For 11 crystals that contain arsenic, we calculated the band gaps with PBE+D3, using ABINIT. The results are collected in the table below. We did not relax the structures with the same method: that step was done with PBE. Keep in mind that the mean atomic mass comes from the formula alone, not from the calculations.

| crystal | structure | mean atomic mass (u) | band gap (eV) |
|---|---|---|---|
| In4SbAs3 | P-43m | 101 | 0.000 |
| Al3As2P | I-4m2 | 44 | 1.495 |
| Al2InAs3 | Imm2 | 66 | 0.871 |
| NaBeAs | half-Heusler | 36 | 1.627 |
| Ga4SbAs3 | P-43m | 78 | 0.000 |
| Al3Ga3As4P2 | P-4m2 | 54 | 1.157 |
| NaBeAs | P6_3/mmc | 36 | 1.315 |
| Al4SbAs3 | P-43m | 57 | 0.747 |
| Ga3InAs4 | P3m1 | 78 | 0.000 |
| MgSnAs2 | P3m1 | 73 | 0.000 |
| AlGaIn2As2P2 | Pm | 67 | 0.448 |

In most cases, the crystal with the higher mean atomic mass has the smaller band gap. Compare Al3As2P and NaBeAs (P6_3/mmc): Al3As2P has a higher mean atomic mass, 44 u against 36 u, and still its band gap of 1.495 eV is larger than the 1.315 eV of NaBeAs (P6_3/mmc). Splitting the table helps here: 3 crystals contain antimony, with a mean band gap of 0.249 eV, while the other crystals average 0.864 eV.